**Calculated substitution energy, distance to the site's neighbours and density of states near the Fermi level for titanium-doped crystals**

Below are the substitution energy, distance to the site's neighbours and density of states near the Fermi level of 18 titanium-doped crystals. They were calculated with the unnamed code, using r2SCAN.

```
crystal,crystal structure,defect,substitution energy (eV),mean distance to neighbours (Å),DOS within 0.4 eV of the Fermi level (states/eV per atom)
ZrHfH4,Imma,"Ti-doped, cell of 24 atoms",0.4,1.98,0.2
LuH2,fluorite,"Ti-doped, cell of 24 atoms",1.2,2.01,0.2
WN,WC type,"Ti-doped, cell of 36 atoms",-4.5,2.17,0.5
TaN,WC type,"Ti-doped, cell of 36 atoms",-0.6,2.22,0.2
Hf5N4,R-3m,"Ti-doped, cell of 36 atoms",-0.1,2.24,0.4
Zr5HfN6,P-1,"Ti-doped, cell of 24 atoms",0.4,2.25,0.3
YZrN2,R-3m,"Ti-doped, cell of 28 atoms",0.7,2.26,0.2
TaC,WC type,"Ti-doped, cell of 36 atoms",0.1,2.26,0.7
Cu3SbSe4,I-42m,"Ti-doped, cell of 32 atoms",-2.7,2.43,0.4
MoP2,Cmc2_1,"Ti-doped, cell of 36 atoms",-0.6,2.52,0.2
Ta2NbP3,Amm2,"Ti-doped, cell of 30 atoms",-0.1,2.52,0.3
Nb3S4,P6_3/m,"Ti-doped, cell of 28 atoms",-0.7,2.65,0.4
TaPd3,I4/mmm,"Ti-doped, cell of 36 atoms",-0.7,2.78,0.4
ScZr3Co8,R3m,"Ti-doped, cell of 48 atoms",0.2,2.82,1.2
Al2WMo5,P-4m2,"Ti-doped, cell of 32 atoms",-0.7,2.88,0.4
ScOs2,P6_3/mmc,"Ti-doped, cell of 36 atoms",0.7,3.05,0.9
InSb,Cmcm,"Ti-doped, cell of 24 atoms",0.5,3.10,0.5
Zr2PtIr3Si4,P-4m2,"Ti-doped, cell of 30 atoms",1.2,3.10,0.4
```

In these results, density of states near the Fermi level and substitution energy did not appear to be related in any clear way.